**Computed minimum direct gaps for crystals of four elements**

The table lists the minimum direct gaps of 10 crystals of four elements, calculated with r2SCAN+SOC in VASP. All calculations used structures relaxed beforehand with PBE. The mean atomic mass is not a calculated result but follows from the chemical formula.

| crystal | minimum direct gap (eV) | mean atomic mass (u) |
|---|---|---|
| HfSi4GeN8 (I-4) | 2.8 | 34 |
| Si4GePbN8 (I-4) | 2.3 | 36 |
| NaAsSeS (R3m) | 1.7 | 52 |
| MgPbSeS (R3m) | 1.4 | 86 |
| NaPSeS (R3m) | 1.4 | 41 |
| GaInCdO4 (R3m) | 1.0 | 52 |
| K2Mg2BiSb (P4mm) | 0.9 | 76 |
| Rb2Mg2BiSb (P4mm) | 0.8 | 92 |
| Cs2Mg2BiSb (P4mm) | 0.7 | 108 |
| Sn5Te2SeS2 (I4mm) | 0.3 | 99 |

HfSi4GeN8 has the largest minimum direct gap (2.8 eV) and Sn5Te2SeS2 the smallest minimum direct gap (0.3 eV). Crystals with a larger minimum direct gap tend to have a lower mean atomic mass. Compared with NaPSeS, NaAsSeS has a larger minimum direct gap (1.7 eV versus 1.4 eV) and yet a higher mean atomic mass (52 u versus 41 u). The minimum direct gap decreases steadily down the group: K2Mg2BiSb 0.9 eV, Rb2Mg2BiSb 0.8 eV, Cs2Mg2BiSb 0.7 eV. For the 3 crystals that contain bismuth, the mean minimum direct gap comes to 0.8 eV. The other crystals average 1.6 eV.